### Results for films with (111) faces: band gap and surface energy

The values in this table come from r2SCAN calculations in VASP 6.6.1 and cover the band gap and surface energy of 15 films with (111) faces.

```
crystal        crystal structure    film  band gap (eV)  surface energy (J/m²)
Mg3P2(111)                 Pn-3m   3.5 Å            1.7                    0.6
Rb2TeCl6(111)              Fm-3m  12.2 Å            2.9                    0.1
MgAg3(111)            Cu3Au type   9.4 Å            0.0                    0.9
HfRh3(111)            Cu3Au type  11.2 Å            0.0                    2.3
Ni2Si(111)          antifluorite  15.2 Å            0.0                    1.5
HgPt3(111)            Cu3Au type  11.5 Å            0.0                    1.1
Al2Cu(111)          antifluorite  16.5 Å            0.0                    1.4
Na2S(111)           antifluorite  15.1 Å            3.0                    0.3
In8Ag3Au(111)              Pm-3m   3.8 Å            0.0                    0.5
Pd3Sn(111)            Cu3Au type   9.2 Å            0.0                    1.3
PdTe2(111)                  Pa-3  11.4 Å            0.0                    0.5
Cs2SnI6(111)               Fm-3m  20.0 Å            0.6                    0.1
Cu3Ag(111)            Cu3Au type   6.4 Å            0.0                    1.3
SrF2(111)               fluorite  13.2 Å            7.2                    0.4
CoSi2(111)              fluorite   9.2 Å            0.0                    1.7
```

The table shows a tendency for the surface energy to decrease as the band gap increases. SrF2(111) departs from this tendency: its band gap is larger than that of Cs2SnI6(111) (7.2 eV against 0.6 eV), yet its surface energy is higher (0.4 J/m² against 0.1 J/m²).